HSE06@PBE calculations in GPAW 26.7.0 give the electron affinity and ionisation energy of the 10 films with (001) faces that contain oxygen listed here. All structures had first been relaxed, using PBEsol.

```json
[
  {"crystal": "SnO2(001)", "crystal structure": "Pa-3", "film": "10.2 Å", "electron affinity (eV)": 6.579, "ionisation energy (eV)": 8.608},
  {"crystal": "HfO2(001)", "crystal structure": "P4_2/mnm", "film": "8.0 Å", "electron affinity (eV)": 1.655, "ionisation energy (eV)": 6.445},
  {"crystal": "GeSnO4(001)", "crystal structure": "P2_1/c", "film": "7.6 Å", "electron affinity (eV)": 6.032, "ionisation energy (eV)": 8.624},
  {"crystal": "SrO(001)", "crystal structure": "rock salt", "film": "12.8 Å", "electron affinity (eV)": 1.010, "ionisation energy (eV)": 4.847},
  {"crystal": "LaNbO4(001)", "crystal structure": "I4_1/a", "film": "5.7 Å", "electron affinity (eV)": 1.689, "ionisation energy (eV)": 7.935},
  {"crystal": "MoPbO4(001)", "crystal structure": "I4_1/a", "film": "9.0 Å", "electron affinity (eV)": 3.874, "ionisation energy (eV)": 7.638},
  {"crystal": "SiO2(001)", "crystal structure": "P4_32_12", "film": "8.8 Å", "electron affinity (eV)": 3.918, "ionisation energy (eV)": 9.456},
  {"crystal": "ZrSiO4(001)", "crystal structure": "I4_1/a", "film": "5.2 Å", "electron affinity (eV)": 2.400, "ionisation energy (eV)": 8.691},
  {"crystal": "CaO(001)", "crystal structure": "rock salt", "film": "7.2 Å", "electron affinity (eV)": 1.057, "ionisation energy (eV)": 5.306},
  {"crystal": "BaLa2ZrO6(001)", "crystal structure": "P2_1/c", "film": "6.0 Å", "electron affinity (eV)": 1.629, "ionisation energy (eV)": 5.878}
]
```

SiO2(001) has the highest ionisation energy, 9.456 eV, and SrO(001) the lowest, 4.847 eV. The ionisation energy mostly rises with the electron affinity: a larger electron affinity tends to mean a higher ionisation energy. SnO2(001) and SiO2(001) run against this: SnO2(001) has the larger electron affinity (6.579 eV against 3.918 eV), yet its ionisation energy is lower (8.608 eV against 9.456 eV).